For 12 crystals that contain magnesium, minimum direct gaps were calculated with r2SCAN+rVV10 using VASP 6.6.1 and are tabulated below. Geometries come from a prior relaxation with PBEsol. The formula alone gives the mean atomic mass. It is not a calculated result.

```
crystal             mean atomic mass (u)  minimum direct gap (eV)
MgCd2Te3 (Imm2)                    105.3                     1.79
MgPbSe2 (R-3m)                      97.4                     1.36
Mg2Pb3SeS4 (Imm2)                   87.7                     1.39
LaLuMgS4 (I4mm)                     66.6                     2.47
KMgSb (P6_3mc)                      61.7                     0.94
Mg2HfSnO6 (P4/mmm)                  44.2                     1.86
MgCdGe2O4 (R3m)                     43.2                     1.41
MgZn2S3 (R3m)                       41.9                     2.97
MgGaInO4 (R3m)                      39.0                     2.80
Mg4CdS5 (I-4m2)                     37.0                     3.25
Mg3ZnSn2O8 (R-3m)                   36.0                     1.82
MgO (wurtzite)                      20.2                     4.09
```

As the minimum direct gap rises, the mean atomic mass mostly falls. Compared with KMgSb, MgCd2Te3 has the larger minimum direct gap (1.79 eV against 0.94 eV), yet its mean atomic mass of 105.3 u is higher than the 61.7 u of KMgSb. The minimum direct gap hardly separates Mg2Pb3SeS4 (1.39 eV) from MgCdGe2O4 (1.41 eV), while the mean atomic mass does, at 87.7 u and 43.2 u.